How crystals that contain aluminium compare in Young's modulus, mean nearest-neighbour distance and bulk modulus

Using UPET and PET-MAD-S 1.6, we calculated the Young's modulus, mean nearest-neighbour distance and bulk modulus for 10 crystals that contain aluminium, and the table shows the results. The average atomic mass comes from the chemical formula rather than from the calculations.

| crystal | Young's modulus (GPa) | mean nearest-neighbour distance (Å) | mean atomic mass (u) | bulk modulus (GPa) |
|---|---|---|---|---|
| AlPO4 (I-4) | 57.5 | 1.564 | 20.3 | 28.89 |
| GaAlN2 (P3m1) | 294.5 | 1.906 | 31.2 | 194.91 |
| LuAl3C3 (P6_3/mmc) | 320.0 | 2.082 | 41.7 | 149.84 |
| AlGaW2B2 (Amm2) | 387.7 | 2.166 | 81.0 | 255.51 |
| AlGaBAs3 (P3m1) | 131.6 | 2.270 | 55.4 | 80.84 |
| Al2GaInP4 (Pm) | 106.9 | 2.384 | 45.3 | 76.18 |
| Al2InAs3 (P3m1) | 86.0 | 2.482 | 65.6 | 63.57 |
| CaAl4PbSe8 (P422) | 51.9 | 2.512 | 70.5 | 37.20 |
| AlPtMo6 (Pm-3) | 328.8 | 2.513 | 99.7 | 218.50 |
| Al2In2Sb2AsP (Pm) | 69.3 | 2.560 | 79.1 | 54.92 |

Of all the crystals here, AlGaW2B2 has the highest bulk modulus (255.51 GPa) and AlPO4 the lowest (28.89 GPa). Here Young's modulus and bulk modulus go hand in hand. Where the Young's modulus is higher, the bulk modulus is usually higher too. Not every crystal fits. AlPO4 has a Young's modulus of 57.5 GPa and CaAl4PbSe8 one of 51.9 GPa, so the Young's modulus of AlPO4 is higher. Yet the bulk modulus of AlPO4 is lower: 28.89 GPa against 37.20 GPa. Among the 3 crystals that contain phosphorus, the mean bulk modulus is 53.33 GPa. The remaining crystals average 142.91 GPa.